## Mean nearest-neighbour distance, minimum direct gap and formation energy of crystals that contain silicon

The mean nearest-neighbour distance, minimum direct gap and formation energy given below for 7 crystals that contain silicon were obtained from SCAN calculations performed with VASP.

| crystal | mean nearest-neighbour distance (Å) | minimum direct gap (eV) | formation energy (eV/atom) |
|---|---|---|---|
| ZrSiGeO6 (P2) | 1.70 | 5.139 | -2.74 |
| Mg4SiSnO8 (F-43m) | 1.86 | 3.915 | -2.80 |
| SnSiO4 (F-43m) | 1.66 | 3.709 | -2.17 |
| SiGePbO6 (P2) | 1.71 | 1.975 | -1.70 |
| CdSiAs2 (I-42d) | 2.43 | 1.018 | -0.17 |
| Si2GeSn (P-4m2) | 2.48 | 0.477 | 0.15 |
| Si4Ge5Sn (I-4m2) | 2.43 | 0.418 | 0.07 |

As a rule, though not in every case, the mean nearest-neighbour distance is smaller for crystals whose minimum direct gap is larger. ZrSiGeO6 and SnSiO4 depart from this trend: ZrSiGeO6 has the larger minimum direct gap (5.139 eV against 3.709 eV), yet its mean nearest-neighbour distance is larger (1.70 Å against 1.66 Å). Si2GeSn shows the largest mean nearest-neighbour distance of all entries, 2.48 Å. At the other end of the range lies SnSiO4, with 1.66 Å. It should be borne in mind that these calculations give no indication of whether every crystal listed can be synthesised. Some are known only as hypothetical structures.